For this numerical experiment the lattice parameter c, mean nearest-neighbour distance, bulk modulus and formation energy of 6 crystals of space group Pmm2 that contain sulfur were calculated with PET-OMat-S+D3(BJ), using UPET, and the results are collected in the following table.

| crystal | c (Å) | mean nearest-neighbour distance (Å) | bulk modulus (GPa) | formation energy (eV/atom) |
|---|---|---|---|---|
| Cd4Te3S | 6.324 | 2.6862 | 43 | −0.419 |
| ZnCd3Se2S2 | 5.889 | 2.4805 | 57 | −0.638 |
| ZnCd3SeS3 | 5.834 | 2.4509 | 59 | −0.682 |
| ZnCd3S4 | 5.755 | 2.4367 | 62 | −0.721 |
| WMo3S8 | 5.459 | 2.3993 | 60 | −0.997 |
| YAgTeS | 4.461 | 2.6596 | 48 | −1.116 |

For all crystals listed, the order by formation energy follows the order by lattice parameter c exactly. Of all the crystals listed, Cd4Te3S shows the highest formation energy (−0.419 eV/atom) and YAgTeS the lowest (−1.116 eV/atom).